This memo covers 10 crystals that contain germanium. Their density, minimum direct gap and formation energy come from AM05 calculations run in SIESTA and are given in the table that follows.

<table>
<tr><th>crystal</th><th>structure</th><th>density (g/cm³)</th><th>minimum direct gap (eV)</th><th>formation energy (eV/atom)</th></tr>
<tr><td>KGeI2Br</td><td>P4/mmm</td><td>3.90</td><td>0.22</td><td>-1.047</td></tr>
<tr><td>Si14GeSn</td><td>P-42m</td><td>2.86</td><td>0.24</td><td>0.040</td></tr>
<tr><td>Si2Ge3Sn</td><td>I-4m2</td><td>4.55</td><td>0.29</td><td>0.063</td></tr>
<tr><td>SiGe3</td><td>P-4m2</td><td>4.51</td><td>0.60</td><td>0.014</td></tr>
<tr><td>SiGe</td><td>Cm</td><td>3.85</td><td>0.77</td><td>0.015</td></tr>
<tr><td>GeSnO4</td><td>Pnc2</td><td>6.54</td><td>1.00</td><td>-1.543</td></tr>
<tr><td>TiGeO4</td><td>P-42_1m</td><td>5.07</td><td>1.32</td><td>-2.376</td></tr>
<tr><td>Zn2GeO4</td><td>I-42m</td><td>4.81</td><td>2.23</td><td>-1.471</td></tr>
<tr><td>HfGe3F10</td><td>Pmmm</td><td>5.86</td><td>2.92</td><td>-2.621</td></tr>
<tr><td>Mg2ZrGeO6</td><td>R3</td><td>4.76</td><td>4.03</td><td>-2.584</td></tr>
</table>

In most rows, a higher formation energy is paired with a smaller minimum direct gap. Treat this as a tendency, not a rule. Si2Ge3Sn and KGeI2Br go against this tendency. The formation energy of Si2Ge3Sn (0.063 eV/atom) is higher than that of KGeI2Br (-1.047 eV/atom), yet its minimum direct gap (0.29 eV) is larger than the minimum direct gap of KGeI2Br (0.22 eV). Of the crystals listed, Mg2ZrGeO6 has the largest minimum direct gap (4.03 eV) and KGeI2Br has the smallest minimum direct gap (0.22 eV).